A table of substitution energy and distance to the site's neighbours for point defects in crystals that contain selenium

Calculations with PET-OMat-S+D3(BJ) in UPET 0.3.1 supply the substitution energy and distance to the site's neighbours of 13 point defects in crystals that contain selenium, which the following table sets side by side.

| crystal | crystal structure | defect | substitution energy (eV) | mean distance to neighbours (Å) |
|---|---|---|---|---|
| GaIn3Se3S | P3m1 | Sb-doped, cell of 32 atoms | 1.931 | 2.79 |
| Mo2SeS3 | P3m1 | P-doped, cell of 24 atoms | 1.458 | 2.44 |
| HfPtSe2S2 | Pm | Sb-doped, cell of 24 atoms | 1.282 | 2.94 |
| Sn4SeS7 | Pm | Bi-doped, cell of 24 atoms | 1.200 | 2.74 |
| Mo4TeSeS6 | Pm | Br-doped, cell of 24 atoms | 0.884 | 2.61 |
| Zr2Hf3Se10 | P-3m1 | Te-doped, cell of 45 atoms | 0.826 | 2.87 |
| Ga3InTe2Se2 | P3m1 | Hg-doped, cell of 32 atoms | 0.800 | 2.69 |
| PtSn2Se6 | P-3m1 | Ga-doped, cell of 36 atoms | 0.184 | 2.64 |
| Sb2Te2Se | R-3m | Bi-doped, cell of 35 atoms | -0.258 | 3.04 |
| In2SeS | – | Cl-doped, sheet, cell of 36 atoms | -0.649 | 2.71 |
| CdSe | rock salt | Br-doped, cell of 32 atoms | -0.773 | 2.94 |
| Sn2Se3S | P2/m | Cl-doped, cell of 24 atoms | -0.834 | 2.81 |
| Li3PSeS3 | Cm | Cl-doped, cell of 64 atoms | -0.872 | 2.43 |

Bi-doped Sb2Te2Se has the largest distance to the site's neighbours in the table, 3.04 Å, while Cl-doped Li3PSeS3 has the smallest, 2.43 Å. Knowing the substitution energy of a crystal here tells us little about its distance to the site's neighbours.